## Computed ionisation energy and minimum direct gap of films with (11-20) faces

Below are the ionisation energy and minimum direct gap of 6 films with (11-20) faces. All values come from PBE0@PBE calculations run in GPAW 26.7.0. For the structures, we relied on a prior relaxation with PBE.

```
crystal           crystal structure              film  ionisation energy (eV)  minimum direct gap (eV)
GaP(11-20)                     R-3m             5.8 Å                    5.68                    1.371
Si3Ge(11-20)                   P3m1  11.7 Å, H-capped                    5.23                    2.818
MgZnCdTe3(11-20)               P3m1             9.1 Å                    6.35                    3.203
ZnSiN2(11-20)                   R3m             6.2 Å                    7.03                    3.467
AlAs(11-20)                wurtzite             4.0 Å                    6.52                    3.540
MgZnO2(11-20)                  P3m1             8.2 Å                    7.61                    4.553
```

Crystals with a higher ionisation energy tend to have a larger minimum direct gap as well, though not in every case. For GaP(11-20) against Si3Ge(11-20) it works the other way: the higher ionisation energy belongs to GaP(11-20) (5.68 eV against 5.23 eV), but the minimum direct gap of GaP(11-20) is smaller (1.371 eV against 2.818 eV). For the minimum direct gap, the range runs from 1.371 eV for GaP(11-20) up to 4.553 eV for MgZnO2(11-20).